# Calculated elastic constant C11, formation energy and Young's modulus of crystals that contain copper

Below are elastic constant C11, formation energy and Young's modulus for 6 crystals that contain copper, as obtained from calculations with r2SCAN in the unnamed code.

```
crystal,structure,C11 (GPa),formation energy (eV/atom),Young's modulus (GPa)
CuRu3,P-6m2,497.9,0.1198,331
Cu2PtW,P4/mmm,301.2,0.3335,101
AlCuAg2,P3m1,158.6,-0.0001,97
GaCuAg,P3m1,140.0,0.0683,70
LiCuS,P4_2/mmc,121.6,-0.8349,98
Cu2S,Pn-3m,74.4,-0.1350,5
```

The data show a tendency for Young's modulus to increase with elastic constant C11: entries with a higher elastic constant C11 mostly have a higher Young's modulus. The tendency does not hold for AlCuAg2 compared with LiCuS. With elastic constant C11 values of 158.6 GPa and 121.6 GPa, their Young's moduli are 97 GPa and 98 GPa, so the Young's modulus of AlCuAg2 is lower.